Using the unnamed code and the r2SCAN method, we computed the substitution energy, distance to the site's neighbours and change in volume per atom for 12 antimony-doped crystals, and the table gathers them in one place.

```
crystal      crystal structure                                                                 defect  substitution energy (eV)  mean distance to neighbours (Å)  change in volume (%)
MgSiO3                    C2/c                                             Sb-doped, cell of 60 atoms                     6.940                           1.9746                  2.83
Si2GeC                    P3m1                                             Sb-doped, cell of 36 atoms                     1.853                           2.4592                  1.88
InP                zinc blende                                             Sb-doped, cell of 32 atoms                     2.437                           2.7094                  1.53
Ge3C                       R3m                                             Sb-doped, cell of 48 atoms                     0.767                           2.4613                  1.29
Si7Ge                       R3                                             Sb-doped, cell of 32 atoms                     0.631                           2.6059                  1.26
Sr3Ti2O7                I4/mmm                                             Sb-doped, cell of 48 atoms                     6.587                           1.9607                  1.12
GaAs                  wurtzite                                             Sb-doped, cell of 48 atoms                     0.677                           2.5927                  1.03
In4Te3                    R-3m                                             Sb-doped, cell of 28 atoms                     0.703                           3.1415                  0.89
Mg3Pb4Se4S3                R3m                                             Sb-doped, cell of 42 atoms                     2.506                           2.9923                  0.77
MnBi2Se4                  C2/m                                             Sb-doped, cell of 28 atoms                     0.331                           3.1399                  0.13
Si4GeSn3                    P2                                             Sb-doped, cell of 32 atoms                     0.430                           2.7092                  0.03
HgTe                    P3_221  Sb-doped, +2.25% biaxial strain in the (0001) plane, cell of 24 atoms                     0.918                           2.7101                 -1.16
```

Of all the crystals in the table, Sb-doped In4Te3 has the largest distance to the site's neighbours, at 3.1415 Å, and Sb-doped Sr3Ti2O7 has the smallest, at 1.9607 Å. The distance to the site's neighbours and the change in volume per atom are broadly linked in an inverse way, in that crystals with a larger distance to the site's neighbours mostly show a smaller change in volume per atom. The tendency does not hold everywhere. Compared with Sb-doped Sr3Ti2O7, Sb-doped InP has a larger distance to the site's neighbours (2.7094 Å against 1.9607 Å) but a larger change in volume per atom (1.53 % against 1.12 %). Another case of this kind involves Sb-doped In4Te3 and Sb-doped Si4GeSn3. With a larger distance to the site's neighbours of 3.1415 Å against 2.7092 Å for Sb-doped Si4GeSn3, Sb-doped In4Te3 might be expected to follow the tendency, yet its change in volume per atom of 0.89 % is larger than the 0.03 % found for Sb-doped Si4GeSn3. Compare Sb-doped InP and Sb-doped HgTe. Their distance to the site's neighbours hardly differs, at 2.7094 Å and 2.7101 Å, while their change in volume per atom is clearly apart, at 1.53 % and -1.16 %.